**Films that contain indium compared by minimum direct gap and ionisation energy**

For this exercise we calculated the minimum direct gap and ionisation energy of 15 films that contain indium with PBE+D4, using VASP, and collected the results in the table. The structures used here were not relaxed with the same method: they had been relaxed with PBEsol beforehand.

```
crystal            crystal structure                     film  minimum direct gap (eV)  ionisation energy (eV)
GaInO3(0001)                     R-3                   18.8 Å                     1.75                     6.2
InS(001)                        Pnnm                    3.9 Å                     1.57                     5.5
GaInAsP(11-20)                  P3m1                    8.1 Å                     1.47                     5.2
InP(110)                           –    8 Å, P at the surface                     1.33                     5.2
LiInAsCl(11-20)                  R3m                    6.3 Å                     1.11                     5.0
In2AsP(11-20)                    R3m                   10.6 Å                     0.91                     5.0
GaIn2SbAs2(11-20)               P3m1                    8.6 Å                     0.88                     4.8
InAs(110)                          –   9 Å, As at the surface                     0.87                     4.9
In2SbP(110)                        –   8 Å, Sb at the surface                     0.71                     4.2
In3Sb2As(010)                   Imm2                    6.8 Å                     0.69                     4.7
In2SbAs(110)                       –   9 Å, Sb at the surface                     0.64                     4.4
InN(11-20)                  wurtzite                    5.3 Å                     0.43                     5.2
In2PN(110)                         –    8 Å, N at the surface                     0.36                     4.8
Ga5In2N7(110)                      –  11 Å, In at the surface                     0.23                     4.7
In2AsN(110)                        –    9 Å, N at the surface                     0.16                     4.8
```

In most cases, the crystal with the higher ionisation energy also has the larger minimum direct gap. A counterexample is found in InN(11-20) and GaIn2SbAs2(11-20): 5.2 eV against 4.8 eV in ionisation energy, so InN(11-20) has the higher ionisation energy, but 0.43 eV against 0.88 eV in minimum direct gap, so its minimum direct gap is smaller.